# Computed shortest interatomic distances for crystals of two elements

I ran PBEsol calculations in the unnamed plane-wave code for 12 crystals of two elements, and the table below gives the shortest interatomic distances that came out of them. I included the mean atomic mass, though it comes from the formula alone and not from the calculations.

```
crystal,mean atomic mass (u),shortest distance (Å)
In2Au (cubic Laves),142,2.934
Zr2Ir (I4/mcm),125,2.786
HfGe2 (fluorite),108,2.753
TiTe2 (CdI2 type),101,2.712
IrGe4 (P3_121),97,2.519
CrSe2 (Fm-3m),70,2.634
Nb5Si3 (P6_3/mcm),69,2.589
Ta2O5 (Pmmn),63,1.881
Rh2S3 (tetradymite),60,2.252
InCl3 (ReO3 type),55,2.514
GeS (GeS type),52,2.436
FeSi2 (P4/mmm),37,2.331
```

The shortest interatomic distance follows the mean atomic mass fairly well, in the sense that crystals whose mean atomic mass is higher mostly have a larger shortest interatomic distance too. Not every pair fits, though. Ta2O5 has a mean atomic mass of 63 u and GeS one of 52 u, so Ta2O5 is the one with the higher mean atomic mass, and still its shortest interatomic distance of 1.881 Å is smaller than the 2.436 Å of GeS. In2Au comes out with the largest shortest interatomic distance in the table (2.934 Å), and Ta2O5 with the smallest shortest interatomic distance (1.881 Å).